Formation energy, volume per atom and elastic constant C33 of selected crystals that contain gallium

The following table summarizes calculated formation energy, volume per atom and elastic constant C33 for 10 crystals that contain gallium. The calculations employed PET-OMAD-S as implemented in UPET 0.3.1.

```
crystal      structure  formation energy (eV/atom)  volume per atom (Å³)  C33 (GPa)
Zn4GaAuOs2        R-3m                        0.26                  14.0      290.0
Ga3Bi2Sb          P3m1                        0.00                  30.6       79.2
GaB3As2N2         P3m1                       -0.05                  11.1      453.4
GaIn4Sb5           R3m                       -0.07                  33.4       80.3
Al2Ga3Sb4As        R3m                       -0.14                  27.6      102.7
GaInBN3           P3m1                       -0.15                  10.8      446.8
Li2Ga2HgAs        P3m1                       -0.29                  18.8       71.2
LiGaS2           P-3m1                       -0.93                  16.2      137.5
YAlGaN3           P3m1                       -0.97                  10.6      424.5
Y2GaN3           P-3m1                       -1.24                  12.6      317.0
```

The elastic constant C33 ranges from 71.2 GPa for Li2Ga2HgAs to 453.4 GPa for GaB3As2N2. The elastic constant C33 generally runs counter to the volume per atom, being lower in crystals whose volume per atom is larger. One departure from the trend concerns GaB3As2N2 and YAlGaN3: the volume per atom of GaB3As2N2 is larger (11.1 Å³ versus 10.6 Å³), yet its elastic constant C33 (453.4 GPa) is higher than that of YAlGaN3 (424.5 GPa).